# Lattice parameter c, band gap and volume per atom for a set of crystals of space group P31m

The lattice parameter c, band gap and volume per atom of 14 crystals of space group P31m were computed with r2SCAN in GPAW 26.7.0. The table collects the results. The mean atomic mass follows directly from the formula and was not calculated.

```
crystal      c (Å)  band gap (eV)  volume per atom (Å³)  mean atomic mass (u)
Al5GaN6      5.034          4.402                10.660                    24
Ca6P3Br2Cl   7.470          2.322                29.781                    44
Ca6As3Br2Cl  7.498          2.204                31.218                    55
Si6GeC5      5.290          1.879                11.845                    25
Zn6P3I2Br    7.277          0.925                25.480                    68
Cd3Te2Se     7.408          0.917                32.804                   112
YIn5N6       5.713          0.811                15.950                    62
Zn6P3IBr2    7.159          0.601                24.768                    64
Al6As3PN2    6.043          0.179                17.568                    37
TaNb2Cr3N6   5.537          0.000                11.834                    51
Si5Ge4Sn3    6.774          0.000                24.475                    66
GePb6C5      6.322          0.000                20.327                   115
SiGe8Sn3     6.858          0.000                25.474                    80
TaNb5C3N3    5.481          0.000                10.865                    60
```

Crystals with a larger volume per atom mostly have a larger lattice parameter c as well. Si6GeC5 and TaNb2Cr3N6 go against this tendency. The volume per atom of Si6GeC5 is larger (11.845 Å³ against 11.834 Å³), yet its lattice parameter c is smaller (5.290 Å against 5.537 Å). The mean volume per atom is 13.375 Å³ over the 5 crystals that contain nitrogen and 25.130 Å³ over the remaining ones.

The calculations say nothing about whether each of these crystals can be made. Some are known only on paper.